# Table of formation energy and lattice parameter a for crystals of space group P4/nmm that contain nitrogen

For 10 crystals of space group P4/nmm that contain nitrogen, the formation energy and lattice parameter a were calculated with MACE-MPA-0, using MACE, and the results are collected in the table. Mean atomic masses were worked out from the formulas and do not depend on the method of calculation.

```
crystal,mean atomic mass (u),formation energy (eV/atom),a (Å)
LuN,94,-1.33,4.113
SrTiN2,41,-1.42,3.911
YScN2,40,-1.79,3.358
AlNiBN,28,-0.35,3.354
ZrNbCN,53,-1.17,3.203
TaNbN,96,-0.74,3.147
TiTaN,81,-0.85,3.138
HfGeN2,70,-0.80,3.032
CrMoN,54,-0.31,2.992
CrWN,83,-0.22,2.962
```

In the lattice parameter a column, the top value is found for LuN and the bottom value for CrWN, 4.113 Å and 2.962 Å respectively. As a rule, where the lattice parameter a is larger, the formation energy is lower. The tendency does not hold for AlNiBN compared with TiTaN. With 3.354 Å its lattice parameter a is larger than the 3.138 Å of TiTaN, while its formation energy of -0.35 eV/atom is higher than -0.85 eV/atom. Likewise, the lattice parameter a of LuN is larger than that of YScN2, with 4.113 Å against 3.358 Å, while the formation energy of LuN is higher, at -1.33 eV/atom against -1.79 eV/atom. YScN2 and AlNiBN sit almost level in lattice parameter a (3.358 Å and 3.354 Å), while their formation energy values, -1.79 eV/atom and -0.35 eV/atom, are well apart.